The table below lists the transverse speed of sound, Poisson's ratio and elastic constant C33 of 16 crystals that contain silicon, all calculated with MACE-MPA-0 in MACE.

| crystal | structure | transverse speed of sound (km/s) | Poisson's ratio | C33 (GPa) |
|---|---|---|---|---|
| Ru2SiGe | P4/mmm | 3.206 | 0.3463 | 465.4 |
| Mg4SiSnO8 | P3m1 | 2.480 | 0.3891 | 272.2 |
| Si5GeC4 | I-4m2 | 4.945 | 0.2813 | 271.4 |
| HfSi4C5 | I-4 | 4.047 | 0.3103 | 254.6 |
| Ni6SiGe2 | P-62m | 2.778 | 0.3404 | 183.6 |
| ZrSi5N8 | R-3m | 6.451 | 0.2102 | 480.6 |
| V3Co2NiSi3 | P3m1 | 3.057 | 0.3337 | 224.1 |
| Mg3ZnSi2O8 | R-3m | 5.051 | 0.2495 | 325.2 |
| Co3Ni4Si4 | P3m1 | 2.999 | 0.3583 | 297.8 |
| CoNiMoSi6 | I4mm | 3.447 | 0.3338 | 243.9 |
| LaTaSi2O8 | I-4m2 | 3.458 | 0.3295 | 414.4 |
| HfNiSi2 | P4/mmm | 2.563 | 0.3534 | 282.6 |
| CoPtSi4 | R-3m | 2.489 | 0.3797 | 246.7 |
| Si3GeC2 | I-4m2 | 4.175 | 0.3023 | 226.0 |
| SiGeSn2 | P-4m2 | 2.163 | 0.3317 | 83.3 |
| Zr3HfSi4O4 | I4mm | 3.875 | 0.2764 | 367.1 |

There is an inverse tendency here: a higher Poisson's ratio usually comes with a lower transverse speed of sound. One exception is Co3Ni4Si4 compared with SiGeSn2. Although the Poisson's ratio of Co3Ni4Si4 is higher, at 0.3583 against 0.3317, its transverse speed of sound of 2.999 km/s is higher than the 2.163 km/s of SiGeSn2. Grouping by whether they contain cobalt, we find a mean Poisson's ratio of 0.3514 for the 4 that do and 0.3100 for those that do not. Of all the crystals listed, Mg4SiSnO8 has the highest Poisson's ratio (0.3891) and ZrSi5N8 the lowest (0.2102).

A calculation of this kind does not establish that each crystal can be made, and some of these are known only on paper.